For 7 crystals that contain platinum, the Fermi velocity and formation energy were calculated with GAM using VASP, and the results are collected below.

| crystal | structure | mean Fermi velocity (×10⁵ m/s) | formation energy (eV/atom) |
|---|---|---|---|
| NbPt | CsCl type | 3.8 | -0.1646 |
| AlCuPt2 | I4/mmm | 10.2 | -0.6455 |
| TaPt | CsCl type | 3.9 | -0.1604 |
| TaPt2 | I4/mmm | 4.6 | -0.5729 |
| VPt | CsCl type | 2.7 | -0.1876 |
| TiPt | CsCl type | 3.9 | -0.5889 |
| Pt2Mo | I4/mmm | 2.0 | -0.0828 |

Crystals with a higher Fermi velocity tend to have a lower formation energy. The trend does not hold for TaPt and VPt, among others: TaPt has the higher Fermi velocity of the two (3.9 ×10⁵ m/s against 2.7 ×10⁵ m/s) but a higher formation energy (-0.1604 eV/atom against -0.1876 eV/atom). The formation energy is highest for Pt2Mo, at -0.0828 eV/atom, and lowest for AlCuPt2, at -0.6455 eV/atom.